We consider here 8 crystals that contain nickel, whose density and density of states near the Fermi level were computed with PBEsol in the unnamed code and are listed in the table that follows.

| crystal | density (g/cm³) | DOS within 0.2 eV of the Fermi level (states/eV per atom) |
|---|---|---|
| Nb2NiSi2 (Immm) | 7.147 | 0.295 |
| BaNiS3 (P6_3/mmc) | 4.740 | 0.334 |
| Ni2PdPtSi2Ge2 (Pm) | 9.229 | 0.350 |
| Al3CoNiRu (P4mm) | 6.843 | 0.407 |
| ThNi2Ge2 (P4/nmm) | 10.115 | 0.480 |
| NiCu2Ag (P2) | 9.786 | 0.521 |
| Ni4Sn2BiSb (I4/mmm) | 9.322 | 0.648 |
| CoNi8 (I4/mmm) | 9.390 | 1.363 |

At 10.115 g/cm³, the density of ThNi2Ge2 is the highest in the table, whereas that of BaNiS3, at 4.740 g/cm³, is the lowest. Taken as a whole, the table shows the density of states near the Fermi level increasing with the density, albeit not in every case. Compare ThNi2Ge2 with Ni4Sn2BiSb. With 10.115 g/cm³ against 9.322 g/cm³, ThNi2Ge2 has a higher density, yet its density of states near the Fermi level of 0.480 states/eV per atom is lower than the 0.648 states/eV per atom of Ni4Sn2BiSb. Although the density of Ni4Sn2BiSb, 9.322 g/cm³, is close to that of CoNi8, 9.390 g/cm³, their densities of states near the Fermi level differ markedly, at 0.648 states/eV per atom and 1.363 states/eV per atom.